Calculated c-axis product of resistivity and mean free path, formation energy and mean nearest-neighbour distance for crystals of two elements

The table lists 17 crystals of two elements with their c-axis product of resistivity and mean free path, formation energy and mean nearest-neighbour distance. I calculated all values with LDA in VASP 6.6.1.

```
crystal  structure  c-axis product of resistivity and mean free path (×10⁻¹⁶ Ω m²)  formation energy (eV/atom)  mean nearest-neighbour distance (Å)
NbRe2    CdI2 type                                                             5.6                      0.0071                                 2.70
WC         WC type                                                            27.0                     -0.2379                                 2.18
NbP        WC type                                                            28.6                     -1.0775                                 2.52
NiIr          R-3m                                                             3.9                      0.0298                                 2.55
MoSi2       I4/mmm                                                            41.2                     -0.5824                                 2.58
NiMo        P4/mmm                                                             7.4                     -0.0155                                 2.59
CuW         P4/mmm                                                             9.9                      0.3482                                 2.59
IrRu          R-3m                                                             4.3                     -0.0064                                 2.67
PtIr          R-3m                                                             3.8                      0.0832                                 2.72
NbMo        P4/mmm                                                             5.5                      0.2030                                 2.63
MoP        WC type                                                             8.9                     -0.7723                                 2.43
WSi2        I4/mmm                                                            39.0                     -0.4336                                 2.58
NbW2        I4/mmm                                                            10.1                     -0.0589                                 2.73
CuSn     NiAs type                                                            10.0                     -0.0656                                 2.56
CuPt          R-3m                                                            14.6                     -0.0659                                 2.61
CoW         P4/mmm                                                             8.5                     -0.0321                                 2.59
RhIr          R-3m                                                             3.8                     -0.0217                                 2.68
```

Mean c-axis product of resistivity and mean free path: 3.9 ×10⁻¹⁶ Ω m² for the 4 crystals that contain iridium, 16.6 ×10⁻¹⁶ Ω m² for all others. The c-axis product of resistivity and mean free path and the formation energy tend to move in opposite directions in this table. Compare CuW with RhIr: CuW has the larger c-axis product of resistivity and mean free path (9.9 ×10⁻¹⁶ Ω m² versus 3.8 ×10⁻¹⁶ Ω m²), but a formation energy (0.3482 eV/atom) that is higher than that of RhIr (-0.0217 eV/atom). I find another exception in CuPt and MoP: CuPt has the larger c-axis product of resistivity and mean free path of the two (14.6 ×10⁻¹⁶ Ω m² versus 8.9 ×10⁻¹⁶ Ω m²) and still shows a higher formation energy (-0.0659 eV/atom versus -0.7723 eV/atom).